**Computed effective electron mass, band gap and effective hole mass of crystals of three elements**

For 9 crystals of three elements, the table gives the effective electron mass, band gap and effective hole mass that CP2K 2026.2 yields at the PBE level. The crystal structures stem from an earlier rev-vdW-DF2 relaxation. Unlike the other columns, the mean atomic mass depends only on the formula.

| crystal | electron mass (mₑ) | mean atomic mass (u) | band gap (eV) | hole mass (mₑ) |
|---|---|---|---|---|
| SnPbO2 (P4mm) | 0.26 | 89 | 0.521 | 1.69 |
| Sn3PbO4 (Cm) | 0.28 | 78 | 1.274 | 1.02 |
| Ga2PBr (P-6m2) | 0.77 | 63 | 0.915 | 0.87 |
| ZrPbS4 (P3m1) | 0.57 | 71 | 0.392 | 0.81 |
| WMo3S8 (P-6m2) | 0.64 | 61 | 0.882 | 0.79 |
| Ge3SnO4 (Pm) | 0.58 | 50 | 0.930 | 0.58 |
| NbBO4 (Cmmm) | 0.76 | 28 | 0.836 | 0.54 |
| WMoO4 (P-6m2) | 0.63 | 57 | 0.390 | 0.51 |
| Ge8Se7S (Pm) | 0.22 | 73 | 0.683 | 0.39 |

The table places Ga2PBr at the top in effective electron mass, with 0.77 mₑ, and Ge8Se7S at the bottom, with 0.22 mₑ. A higher mean atomic mass tends to go with a smaller effective electron mass in this set.

Ga2PBr and Ge3SnO4 run against this tendency: Ga2PBr has the higher mean atomic mass of the two (63 u against 50 u), yet its effective electron mass, 0.77 mₑ, is larger than that of Ge3SnO4, 0.58 mₑ. Averaged over the 3 crystals that contain lead, the effective electron mass comes to 0.37 mₑ, against 0.60 mₑ for the rest. As is usual for PBE, the calculated band gaps tend to fall below measured values.